Results: ionisation energy and minimum direct gap of films that contain silicon

The values of ionisation energy and minimum direct gap shown here for 9 films that contain silicon come from PBE0@PBE calculations carried out in GPAW. Structures were not relaxed in these runs but taken from a prior relaxation with LDA.

```
crystal	crystal structure	film	ionisation energy (eV)	minimum direct gap (eV)
Si3Ge(11-20)	P3m1	5.8 Å, H-capped	5.89	3.778
SiC(110)	zinc blende	6.1 Å, H-capped	6.17	4.106
Si2GeN4(010)	P2_1/m	7.4 Å	7.03	3.087
Si4SeO7(110)	–	12 Å, Se at the surface	7.76	4.593
SiS2(110)	I-42d	17.1 Å	7.81	4.269
SiGeO4(001)	P-42_1m	11.1 Å	8.08	3.767
Si4SO7(110)	–	12 Å, S at the surface	8.33	5.264
SnSiO4(010)	Cmmm	6.4 Å	9.22	4.355
SiO2(110)	–	12 Å, O at the surface	9.59	6.667
```

SiO2(110) has the largest minimum direct gap in the table, at 6.667 eV, while Si2GeN4(010) has the smallest minimum direct gap, at 3.087 eV. Crystals with a larger minimum direct gap mostly show a higher ionisation energy as well, with some exceptions. This does not hold for Si3Ge(11-20) and Si2GeN4(010). The minimum direct gap of Si3Ge(11-20) is larger (3.778 eV against 3.087 eV), but its ionisation energy of 5.89 eV is lower than the 7.03 eV of Si2GeN4(010). The 3 crystals that contain germanium have a mean minimum direct gap of 3.544 eV, compared with 4.876 eV for the rest. The minimum direct gap of Si3Ge(11-20) and of SiGeO4(001) is nearly identical, at 3.778 eV and 3.767 eV, yet the ionisation energy is 5.89 eV for Si3Ge(11-20) and 8.08 eV for SiGeO4(001).